## Density of states near the Fermi level, substitution energy, distance to the site's neighbours and change in volume per atom of sulfur-doped crystals

This data set holds 15 sulfur-doped crystals with their density of states near the Fermi level, substitution energy, distance to the site's neighbours and change in volume per atom, all calculated with r2SCAN using the unnamed code.

| crystal | crystal structure | defect | DOS within 0.4 eV of the Fermi level (states/eV per atom) | substitution energy (eV) | mean distance to neighbours (Å) | change in volume (%) |
|---|---|---|---|---|---|---|
| NbO | Pm-3m | S-doped, cell of 24 atoms | 0.4 | 4.19 | 2.315 | 4.117 |
| InBSbN | R3m | S-doped, cell of 28 atoms | 0.1 | 0.06 | 1.942 | 3.854 |
| IrO2 | P4_2/mnm | S-doped, cell of 24 atoms | 0.5 | 2.17 | 2.116 | 3.770 |
| TiTaCN | R3m | S-doped, cell of 28 atoms | 0.4 | 1.61 | 2.421 | 3.498 |
| LaCuO3 | R-3c | S-doped, cell of 40 atoms | 0.2 | 3.30 | 2.130 | 3.183 |
| TaNbN2 | Imm2 | S-doped, cell of 32 atoms | 0.1 | 2.62 | 2.336 | 2.665 |
| Ca2InN | Cmcm | S-doped, cell of 32 atoms | 0.2 | -2.39 | 2.695 | 2.629 |
| Zr3C2N | P-31m | S-doped, cell of 36 atoms | 0.3 | -1.12 | 2.522 | 2.165 |
| Hf2TiNb3N6 | P3m1 | S-doped, cell of 48 atoms | 0.3 | 3.22 | 2.376 | 2.071 |
| RuO2 | Pa-3 | S-doped, cell of 48 atoms | 0.5 | 2.57 | 2.130 | 1.905 |
| K4PCl | R-3m | S-doped, cell of 24 atoms | 0.1 | -2.24 | 3.251 | 0.527 |
| TaWMoP3 | P3m1 | S-doped, cell of 24 atoms | 0.4 | 0.48 | 2.497 | -0.100 |
| GaBi | zinc blende | S-doped, cell of 32 atoms | 0.1 | -0.30 | 2.540 | -1.482 |
| Sr2Ti2Sb2OF2 | I4/mmm | S-doped, cell of 36 atoms | 0.3 | -1.55 | 2.642 | -1.643 |
| In7Sb2As5 | C2/m | S-doped, cell of 28 atoms | 0.4 | -1.63 | 2.842 | -1.724 |

- Of all entries, S-doped NbO had the highest substitution energy, at 4.19 eV, and S-doped Ca2InN the lowest, at -2.39 eV.
- In most pairs of crystals, the one with the larger distance to the site's neighbours had the lower substitution energy.
- An example that did not follow was S-doped Hf2TiNb3N6 against S-doped InBSbN. The distance to the site's neighbours was 2.376 Å for S-doped Hf2TiNb3N6 and 1.942 Å for S-doped InBSbN, yet the substitution energy of S-doped Hf2TiNb3N6 (3.22 eV) was higher than that of S-doped InBSbN (0.06 eV).

The defects were neutral, and their energies are for atoms exchanged with the pure elements.